Summary of density of states near the Fermi level, mean nearest-neighbour distance and lattice parameter b for crystals of space group Immm that contain carbon

Below are 6 crystals of space group Immm that contain carbon. Their density of states near the Fermi level, mean nearest-neighbour distance and lattice parameter b were calculated using PBE as implemented in GPAW 26.7.0.

| crystal | DOS within 0.2 eV of the Fermi level (states/eV per atom) | mean nearest-neighbour distance (Å) | b (Å) |
|---|---|---|---|
| Sc3CoC4 | 0.4 | 1.873 | 4.3375 |
| Sc3NiC4 | 0.3 | 1.874 | 4.3708 |
| NbV3SiC3 | 0.7 | 2.108 | 4.5792 |
| TiNb2C3 | 0.3 | 2.201 | 4.4318 |
| ZrTa2C3 | 0.3 | 2.252 | 4.5489 |
| Ta3NbSiC3 | 0.4 | 2.252 | 4.6962 |

The mean nearest-neighbour distance generally follows the lattice parameter b: where one is larger, the other is usually larger. The tendency does not hold for NbV3SiC3 against TiNb2C3: the lattice parameter b is larger for NbV3SiC3 (4.5792 Å against 4.4318 Å), whereas its mean nearest-neighbour distance is smaller (2.108 Å against 2.201 Å). The mean lattice parameter b is 4.5691 Å for the 3 crystals that contain niobium and 4.4191 Å for the others. At the top end, Ta3NbSiC3 reaches a lattice parameter b of 4.6962 Å, and at the bottom end Sc3CoC4 has 4.3375 Å.